**Calculated formation energy, mean nearest-neighbour distance and lattice parameter c for crystals of space group P6_3/mcm**

This page collects calculated values of formation energy, mean nearest-neighbour distance and lattice parameter c for 7 crystals of space group P6_3/mcm. All calculations were carried out in CP2K 2026.2 with PBE+D3(BJ).

```
crystal	formation energy (eV/atom)	mean nearest-neighbour distance (Å)	c (Å)
Ba3Si	-0.046	3.220	7.5634
Ba3C	0.365	2.809	7.3122
Ba3Ge	-0.218	3.270	7.6558
La5Sn3	-0.713	3.297	6.9160
La5Sb3	-1.038	3.240	6.6023
Ba3B	0.410	2.967	7.2700
La5Pb3	-0.573	3.319	6.9715
```

Among the crystals listed, La5Pb3 has the largest mean nearest-neighbour distance, at 3.319 Å, while Ba3C has the smallest, at 2.809 Å. In general, the formation energy falls as the mean nearest-neighbour distance rises, though not in every case. A case that does not fit is the comparison of La5Pb3 (mean nearest-neighbour distance 3.319 Å, formation energy −0.573 eV/atom) with La5Sb3 (mean nearest-neighbour distance 3.240 Å, formation energy −1.038 eV/atom), where the larger mean nearest-neighbour distance is accompanied by a higher formation energy. The series Ba3C 2.809 Å, Ba3Si 3.220 Å, Ba3Ge 3.270 Å shows the mean nearest-neighbour distance increasing steadily as one element moves down its group. With mean nearest-neighbour distances of 3.220 Å and 3.240 Å, Ba3Si and La5Sb3 are nearly alike in this respect, but their formation energies, −0.046 eV/atom and −1.038 eV/atom, are clearly apart.